Below are elastic constant C33, elastic constant C11 and density of 11 crystals that contain tellurium. They come from LDA calculations run in CP2K 2026.2.

```
crystal     structure  C33 (GPa)  C11 (GPa)  density (g/cm³)
GaTe            P-6m2         29         80             5.60
GaTe         P6_3/mmc         33         81             5.58
Ga4TeSeS2        P3m1         33        103             4.85
In4TeSeS2        P3m1         36         70             5.40
GaSbTe2Se         R3m         42         58             6.53
InBiSb2Te6        R3m         49         74             7.07
MoTeSe          P-6m2         52        165             7.56
Cd4HgTe5          R3m         73         70             6.36
ScAsTe2Se         R3m         75        104             5.97
SnPb2Te2S       P-3m1         77         96             7.86
ZrSnTe         P4/nmm        193        164             8.06
```

As a tendency, a higher density goes with a higher elastic constant C33. InBiSb2Te6 and ScAsTe2Se go against the tendency. The density is higher for InBiSb2Te6, at 7.07 g/cm³ against 5.97 g/cm³. Its elastic constant C33 is still lower, at 49 GPa against 75 GPa. A further exception is GaTe (P-6m2) compared with In4TeSeS2. The density of GaTe (P-6m2) is higher: 5.60 g/cm³ versus 5.40 g/cm³. Its elastic constant C33 is still lower: 29 GPa versus 36 GPa. Volumes from LDA tend to be slightly smaller than measured ones. So the densities come out slightly too high.